### Calculated volume per atom and density of crystals of space group P6/mmm that contain hydrogen

For 11 crystals of space group P6/mmm that contain hydrogen I calculated the volume per atom and density with PBE, running the calculations in VASP. The table lists the results. Note on the mean atomic mass: it is derived from the formula, not from the calculations.

| crystal | mean atomic mass (u) | volume per atom (Å³) | density (g/cm³) |
|---|---|---|---|
| MoH8 | 11.6 | 6.0 | 3.2 |
| MgH4 | 5.7 | 6.9 | 1.4 |
| MgB2H | 11.7 | 8.3 | 2.3 |
| AlH4 | 6.2 | 8.7 | 1.2 |
| SnH2 | 40.2 | 10.7 | 6.3 |
| PrIrH2 | 83.8 | 14.6 | 9.5 |
| BaH4 | 28.3 | 14.9 | 3.1 |
| Mo3H | 72.2 | 15.2 | 7.9 |
| Li4HN | 7.1 | 15.3 | 0.8 |
| Sb2P3H | 56.2 | 20.5 | 4.6 |
| HfH | 89.7 | 21.1 | 7.1 |

In this table PrIrH2 reaches the highest density, 9.5 g/cm³, while Li4HN has the lowest density, 0.8 g/cm³. I see a tendency for crystals with a higher mean atomic mass to have a higher density too, with some exceptions. Against this tendency, the density of Li4HN (0.8 g/cm³) is lower than that of MgH4 (1.4 g/cm³), although Li4HN has a higher mean atomic mass (7.1 u against 5.7 u). Li4HN is the less dense of the two even though its atoms are heavier. The reason is that they take up more room, 15.3 Å³ per atom against 6.9 Å³ for MgH4, and density is the mean atomic mass divided by the volume per atom.